Manganese-doped crystals that contain silicon, computed distance to the site's neighbours and change in volume per atom

For 8 manganese-doped crystals that contain silicon, the distance to the site's neighbours and change in volume per atom were calculated in UPET with PET-OMat-S. The results are tabulated here.

\begin{tabular}{lrrrr}
\hline
crystal & crystal structure & defect & mean distance to neighbours (Å) & change in volume (\%) \\
\hline
CoNiSi4 & P4/mmm & Mn-doped, cell of 24 atoms & 2.3163 & 0.88 \\
Co3Ni2Si10 & C2/m & Mn-doped, cell of 30 atoms & 2.3292 & 0.51 \\
WSi2 & I4/mmm & Mn-doped, cell of 27 atoms & 2.6294 & 0.46 \\
Si & diamond & Mn-doped, cell of 54 atoms & 2.3836 & 0.32 \\
Ni4Si3Ge & Pm & Mn-doped, cell of 32 atoms & 2.5161 & 0.24 \\
SiGe2Sn & P3m1 & Mn-doped, cell of 32 atoms & 2.4526 & -0.04 \\
Ti2NbMoSi4 & Pmm2 & Mn-doped, cell of 32 atoms & 2.6421 & -0.78 \\
In2Si2O7 & C2/m & Mn-doped, cell of 33 atoms & 2.0913 & -1.67 \\
\hline
\end{tabular}

In this set, the change in volume per atom is no guide to the distance to the site's neighbours. The largest change in volume per atom belongs to Mn-doped CoNiSi4, at 0.88 %. The smallest change in volume per atom belongs to Mn-doped In2Si2O7, at -1.67 %. The 3 crystals that contain nickel have a mean change in volume per atom of 0.54 %, the others one of -0.34 %.